Calculated electron affinity and ionisation energy for films with (0001) faces

Below are the electron affinity and ionisation energy of 11 films with (0001) faces. Each value comes from a WC calculation carried out in SIESTA 5.4.2. Before these calculations, the structures were relaxed with PBEsol, which is not the method used for the values themselves.

| crystal | crystal structure | film | electron affinity (eV) | ionisation energy (eV) |
|---|---|---|---|---|
| Y2O3(0001) | R-3c | 5.0 Å | 0.5 | 3.2 |
| Ge(0001) | P6_3/mmc | 13.2 Å, H-capped | 4.0 | 4.1 |
| Si(0001) | P6_3/mmc | 9.5 Å, H-capped | 3.8 | 4.6 |
| SiGe(0001) | R-3m | 6.4 Å, H-capped | 3.2 | 4.7 |
| Cu3AuO2(0001) | R-3m | 11.6 Å | 5.2 | 5.3 |
| La2O3(0001) | P-3m1 | 6.0 Å | 1.3 | 5.5 |
| Al2O3(0001) | R-3c | 4.3 Å | 2.2 | 5.7 |
| Ge3N4(0001) | P6_3/m | 7.7 Å | 5.0 | 5.8 |
| Lu2O3(0001) | P-3m1 | 11.4 Å | 2.8 | 6.4 |
| TiZnO3(0001) | R-3 | 9.2 Å | 3.3 | 6.5 |
| SiO2(0001) | P3_221 | 5.5 Å | 4.8 | 8.3 |

The electron affinity ranges from 0.5 eV for Y2O3(0001) up to 5.2 eV for Cu3AuO2(0001). For these crystals, there is no evident connection between the ionisation energy and the electron affinity. The comparison of Al2O3(0001) with Ge3N4(0001) shows that a similar ionisation energy (5.7 eV and 5.8 eV) does not imply a similar electron affinity (2.2 eV and 5.0 eV).